### Table: maximum shift of a host atom and defect formation energy for tungsten vacancies in crystals that contain sulfur

We look at 10 tungsten vacancies in crystals that contain sulfur in this table. The columns hold the maximum shift of a host atom and defect formation energy. Every value was calculated with UPET 0.3.1 using PET-OMat-S+D3(BJ).

```
crystal     crystal structure                                                               defect  max. shift of a host atom (Å)  defect formation energy (eV)
WMoS4                   P-6m2  W vacancy, +3% biaxial strain in the (0001) plane, cell of 23 atoms                          0.063                          6.20
W2SeS3                    R3m                            W vacancy (next to 6 S), cell of 23 atoms                          0.062                          6.17
W3MoSe4S4                Pmm2                            W vacancy (site 1 of 3), cell of 23 atoms                          0.071                          6.08
W2Mo2Se3S5               P3m1                            W vacancy (next to 6 S), cell of 35 atoms                          0.171                          5.73
WMoSe3S                  P3m1  W vacancy, −2% biaxial strain in the (0001) plane, cell of 23 atoms                          0.172                          5.01
W2Mo2SeS7                P3m1                   W vacancy (next to 3 S and 3 Se), cell of 35 atoms                          0.147                          4.97
WMoSe2S2                 P3m1                                          W vacancy, cell of 23 atoms                          0.203                          4.96
W3MoSe6S2                  Pm                            W vacancy (site 1 of 3), cell of 23 atoms                          0.234                          4.90
W2Mo3Se7S3                 Cm                   W vacancy (next to 2 S and 4 Se), cell of 29 atoms                          0.257                          4.79
W4Se7S                   P3m1                            W vacancy (site 2 of 4), cell of 35 atoms                          0.074                          4.28
```

A rough rule holds in this set. A higher defect formation energy tends to come with a smaller maximum shift of a host atom. Treat it as a tendency only. The trend does not hold for every pair. Compare the W vacancy in WMoSe3S with the W vacancy in W4Se7S. The defect formation energy of the W vacancy in WMoSe3S is 5.01 eV, that of the W vacancy in W4Se7S is 4.28 eV. But the maximum shift of a host atom of the W vacancy in WMoSe3S is larger, at 0.172 Å against 0.074 Å. Start with the extremes. The W vacancy in W2Mo3Se7S3 has the largest maximum shift of a host atom in the table, at 0.257 Å. The W vacancy in W2SeS3 has the smallest, at 0.062 Å. The W vacancy in W2Mo2SeS7 and the W vacancy in W3MoSe6S2 have nearly equal defect formation energy, 4.97 eV and 4.90 eV. Yet for the W vacancy in W2Mo2SeS7 the maximum shift of a host atom is 0.147 Å, and for the W vacancy in W3MoSe6S2 it is 0.234 Å.